This table gives formation energy and volume per atom for 13 crystals that contain hafnium, all values calculated with PET-MAD-S 1.6 in UPET 0.3.1. Whether each of these crystals can be made is not shown by such calculations. Some of them exist only on paper.

| crystal | formation energy (eV/atom) | volume per atom (Å³) |
|---|---|---|
| Hf3Ti3Si4 (Amm2) | -0.80 | 16.6 |
| Hf6CN5 (C2/m) | -1.81 | 11.8 |
| HfTi8 (Amm2) | 0.01 | 17.7 |
| Hf2CS (P6_3/mmc) | -1.53 | 14.9 |
| HfTi2CN2 (I4/mmm) | -1.66 | 10.6 |
| ZrHfTi2N4 (P2/m) | -1.94 | 10.7 |
| HfSi5Ge6 (P3m1) | 0.11 | 22.5 |
| HfTaNbC3 (Imm2) | -0.87 | 11.5 |
| HfTi3N4 (R-3m) | -1.96 | 10.1 |
| HfPbSb2S2 (P4mm) | -0.61 | 24.6 |
| ZrHf6TiC2N6 (Pm) | -1.76 | 11.7 |
| HfTi7Si8 (Pm) | -0.80 | 15.1 |
| HfNb2N3 (P-3m1) | -1.42 | 11.1 |

In most cases the volume per atom is larger where the formation energy is higher. HfNb2N3 departs from this: its formation energy is higher than that of Hf6CN5 (-1.42 eV/atom against -1.81 eV/atom), yet its volume per atom is smaller (11.1 Å³ against 11.8 Å³).